## Calculated mean nearest-neighbour distance and surface energy of films with (10-10) faces

Below are the mean nearest-neighbour distance and surface energy for 11 films with (10-10) faces. I obtained every value from MEAM calculations run in LAMMPS.

```
crystal       crystal structure    film  mean nearest-neighbour distance (Å)  surface energy (J/m²)
Ti(10-10)                P6/mmm  14.5 Å                               2.7238                    2.8
Zr(10-10)                   hcp  13.8 Å                               3.1457                    2.2
Co(10-10)                   hcp  10.8 Å                               2.4645                    2.1
FePd(10-10)                R-3m   5.5 Å                               2.5786                    2.0
Co2Cu(10-10)              P-3m1   6.4 Å                               2.4389                    1.9
CuPt(10-10)                R-3m   3.9 Å                               2.5282                    1.6
AlN(10-10)             wurtzite  13.6 Å                               1.8839                    1.6
Pd(10-10)                   hcp  14.1 Å                               2.7022                    1.4
NiPd(10-10)               P-3m1   6.9 Å                               2.4998                    1.3
CaMg2(10-10)           P6_3/mmc  16.2 Å                               3.2013                    0.7
Al(10-10)              P6_3/mmc   7.4 Å                               2.8068                    0.6
```

- I looked for a trend between mean nearest-neighbour distance and surface energy but found none that is clear in these data.
- The mean nearest-neighbour distance of Ti(10-10), 2.7238 Å, is close to that of Pd(10-10), 2.7022 Å. The surface energy is not, since I get 2.8 J/m² and 1.4 J/m².
- Ti(10-10) comes out with the highest surface energy in the table, 2.8 J/m², while the lowest surface energy, 0.6 J/m², belongs to Al(10-10).